# Crystals that contain chromium: maximum atomic spin moment, density and mean nearest-neighbour distance

This table gives maximum atomic spin moment, density and mean nearest-neighbour distance for 11 crystals that contain chromium. None of these values are measured. They come from PBE calculations carried out in VASP 6.6.1.

```
crystal,structure,max. spin moment of an atom (μB),density (g/cm³),mean nearest-neighbour distance (Å)
CrPb,NiAs type,3.357,9.1,2.8897
CrSb,zinc blende,3.210,5.0,2.6541
Mn3CrTe4,C2/m,3.943,6.6,2.8264
Ti6CrAlC4,P-6m2,2.519,4.6,2.2273
CrAlCdS4,Imma,2.883,3.8,2.4446
LaScCrGa6,F-43m,2.060,6.3,2.6346
Ti3CrN4,P-6m2,0.638,5.5,2.1045
CrFeNi2,Pmmm,2.475,8.3,2.4754
Nd2VCrO6,P4/mmm,3.161,7.0,2.0805
CrSe,wurtzite,3.675,4.4,2.5144
NbVCrN3,P-62c,1.478,6.5,1.9502
```

Crystals with a larger maximum atomic spin moment mostly have a larger mean nearest-neighbour distance as well, though this is a tendency and not a strict rule. The trend does not hold for Nd2VCrO6 and LaScCrGa6. The maximum atomic spin moment is 3.161 μB for Nd2VCrO6 and 2.060 μB for LaScCrGa6, while the mean nearest-neighbour distance is 2.0805 Å and 2.6346 Å respectively, so the mean nearest-neighbour distance of Nd2VCrO6 is smaller. Compare CrSb and Nd2VCrO6. Their maximum atomic spin moments are almost equal, 3.210 μB and 3.161 μB, while the mean nearest-neighbour distance is 2.6541 Å for CrSb and 2.0805 Å for Nd2VCrO6.